In the table, 10 crystals of the Cu3Au type are listed together with their maximum atomic spin moments, obtained from LDA calculations performed in FLEUR. All structures were relaxed beforehand with r2SCAN, and these geometries were kept for the present calculations. The mean atomic mass in the table is not a calculated result but follows from the chemical formula.

| crystal | mean atomic mass (u) | max. spin moment of an atom (μB) |
|---|---|---|
| NiPt3 | 161 | 0.680 |
| FePt3 | 160 | 3.097 |
| HfRu3 | 120 | 0.000 |
| FePd3 | 94 | 3.252 |
| Fe3Pt | 91 | 2.604 |
| GaNi3 | 61 | 0.000 |
| Fe3As | 61 | 2.337 |
| FeCo3 | 58 | 2.435 |
| FeNi3 | 58 | 2.779 |
| TiCo3 | 56 | 0.000 |

No steady trend of the maximum atomic spin moment is observed on going down the group in FeNi3 2.779 μB, FePd3 3.252 μB, FePt3 3.097 μB. No clear relation between maximum atomic spin moment and mean atomic mass is apparent in this table. Averaged over the 6 crystals that contain iron, the maximum atomic spin moment is 2.751 μB. For the remaining crystals the mean is 0.170 μB.